**Table of surface energy, electron affinity and band gap for films that contain zinc**

This table lists the surface energy, electron affinity and band gap of 8 films that contain zinc, calculated with LDA in VASP 6.6.1.

| crystal | crystal structure | film | surface energy (J/m²) | electron affinity (eV) | band gap (eV) |
|---|---|---|---|---|---|
| MgZnO2(11-20) | R3m | 4.8 Å | 1.453 | 3.763 | 2.011 |
| ZnCdSb3I(010) | Cc | 15.0 Å | 0.653 | 4.579 | 0.385 |
| Li3Zn2SbO6(010) | C2/m | 4.5 Å | 1.255 | 3.537 | 2.275 |
| Zn4CdSe5(100) | I-4m2 | 4.0 Å | 0.426 | 3.724 | 2.053 |
| Zn2CdHg2Te5(010) | Cm | 8.8 Å | 0.319 | 4.066 | 1.143 |
| Zn3SeS2(100) | Imm2 | 7.6 Å | 0.590 | 3.772 | 2.278 |
| ZnCdTeSe(11-20) | R3m | 12.7 Å | 0.246 | 4.323 | 1.020 |
| ZnCdHgS3(010) | Imm2 | 4.0 Å | 0.414 | 4.153 | 1.660 |

There is a general tendency here: the band gap is mostly smaller where the electron affinity is larger. Zn3SeS2(100) and Zn4CdSe5(100) go against the trend. With 3.772 eV against 3.724 eV, Zn3SeS2(100) has the larger electron affinity, yet its band gap of 2.278 eV is larger than the 2.053 eV of Zn4CdSe5(100). The mean band gap is 1.252 eV across the 5 crystals that contain cadmium, compared with 2.188 eV across the others.